Computed maximum zone-centre phonon frequency without LO shift, bulk modulus and Poisson's ratio of crystals of four elements

The following table gives the maximum zone-centre phonon frequency without LO shift, bulk modulus and Poisson's ratio of 15 crystals of four elements. The values are results of LDA calculations carried out in CP2K. The column of mean atomic mass derives from the formula alone, not from the calculations.

| crystal | structure | max. phonon at Γ, no LO shift (cm⁻¹) | bulk modulus (GPa) | mean atomic mass (u) | Poisson's ratio |
|---|---|---|---|---|---|
| B3SbAsP | P3m1 | 771.7 | 136.0 | 43.35 | 0.15 |
| Si2Ge2PbC | Imm2 | 822.6 | 91.9 | 70.11 | 0.21 |
| SnBiSbTe4 | P2_1/m | 154.3 | 41.1 | 137.12 | 0.23 |
| Bi4Te4SeS | P2/m | 180.8 | 39.6 | 145.74 | 0.25 |
| AlGaSbAs | I2_12_12_1 | 358.1 | 64.2 | 73.35 | 0.25 |
| AlGa2SbP2 | P3m1 | 405.6 | 74.1 | 58.36 | 0.26 |
| Al2InSbP2 | I-4m2 | 404.1 | 70.2 | 58.75 | 0.27 |
| Cd2Sn2AsP3 | C2 | 337.6 | 65.7 | 78.76 | 0.29 |
| TiMoSeS3 | P3m1 | 451.0 | 57.5 | 53.16 | 0.30 |
| ScGaIn2O6 | R3 | 636.6 | 194.9 | 44.03 | 0.33 |
| Zn3HgSe2S2 | P3m1 | 343.0 | 72.3 | 77.35 | 0.33 |
| CdSnTeSe | P4mm | 131.8 | 50.8 | 109.42 | 0.34 |
| Ga2InBiO6 | P-3m1 | 673.3 | 181.0 | 55.92 | 0.34 |
| GaB3P2N2 | P-6m2 | 1140.0 | 88.8 | 24.01 | 0.34 |
| ScAlBi2O6 | P-6m2 | 804.3 | 162.3 | 58.59 | 0.36 |

On the whole, the maximum zone-centre phonon frequency without LO shift is higher where the bulk modulus is higher. ScGaIn2O6 and GaB3P2N2 do not fit the pattern. With 194.9 GPa, ScGaIn2O6 has a higher bulk modulus than GaB3P2N2 with 88.8 GPa, yet the maximum zone-centre phonon frequency without LO shift of ScGaIn2O6 (636.6 cm⁻¹) is lower than that of GaB3P2N2 (1140.0 cm⁻¹). The 3 crystals that contain oxygen have a mean bulk modulus of 179.4 GPa, the remainder one of 71.0 GPa.